# The band gaps of crystals that contain sodium from calculation

Calculations with ABINIT at the LDA level supply the band gaps of the 6 crystals that contain sodium assembled in the table. The geometries entering these calculations stem from an earlier relaxation with PBE. Only the mean atomic mass is independent of the calculations, being determined by the formula alone.

```
crystal            band gap (eV)  mean atomic mass (u)
NaBiO2 (R-3m)                0.9                  66.0
NaLiV2O4 (P-3m1)             0.8                  24.5
NaGaSi2O6 (C2/c)             4.1                  24.5
NaIn (CsCl type)             0.0                  68.9
NaIn (C2/m)                  0.0                  68.9
NaLiTa2O4 (P-3m1)            1.5                  57.0
```

On the whole, the band gap and the mean atomic mass move in opposite directions: where the band gap is larger, the mean atomic mass is usually lower. A counterexample is provided by NaLiTa2O4, whose band gap is larger than that of NaLiV2O4 (1.5 eV against 0.8 eV) while its mean atomic mass is higher (57.0 u against 24.5 u).